# Computed effective hole mass, effective electron mass and band gap of crystals of three elements

Listed below are 9 crystals of three elements together with their effective hole mass, effective electron mass and band gap. The values come from vdW-DF-C09 calculations performed in SIESTA. The crystal structures used here had previously been relaxed with r2SCAN. The mean atomic mass column follows from the formula of each crystal and is included for reference.

| crystal | structure | hole mass (mₑ) | electron mass (mₑ) | mean atomic mass (u) | band gap (eV) |
|---|---|---|---|---|---|
| Zr3HfO8 | Pmmm | 1.9 | 0.77 | 48.35 | 3.424 |
| HfGe2N4 | spinel | 0.9 | 0.66 | 54.25 | 2.317 |
| Hf2GeN4 | Imma | 0.6 | 0.42 | 69.38 | 0.827 |
| PbZrO3 | Amm2 | 0.6 | 0.35 | 69.28 | 2.608 |
| HfPbO3 | Amm2 | 0.6 | 0.32 | 86.74 | 2.600 |
| Hf5GeN8 | R-3m | 0.6 | 0.25 | 76.94 | 0.536 |
| HfSn3O8 | Pmmm | 1.6 | 0.24 | 55.22 | 1.413 |
| GeSn3O8 | Immm | 1.4 | 0.17 | 46.40 | 0.715 |
| Cd3Se2S | Cm | 0.3 | 0.08 | 87.87 | 0.691 |

In general, the effective electron mass rises with the band gap, though not in every case. The trend does not hold for PbZrO3 and HfGe2N4. Although the band gap of PbZrO3 is larger (2.608 eV compared with 2.317 eV), its effective electron mass of 0.35 mₑ is smaller than the 0.66 mₑ of HfGe2N4. Another exception concerns HfPbO3 and Hf2GeN4. Although the band gap of HfPbO3 (2.600 eV) is larger than that of Hf2GeN4 (0.827 eV), the effective electron mass of HfPbO3 (0.32 mₑ) is smaller than that of Hf2GeN4 (0.42 mₑ).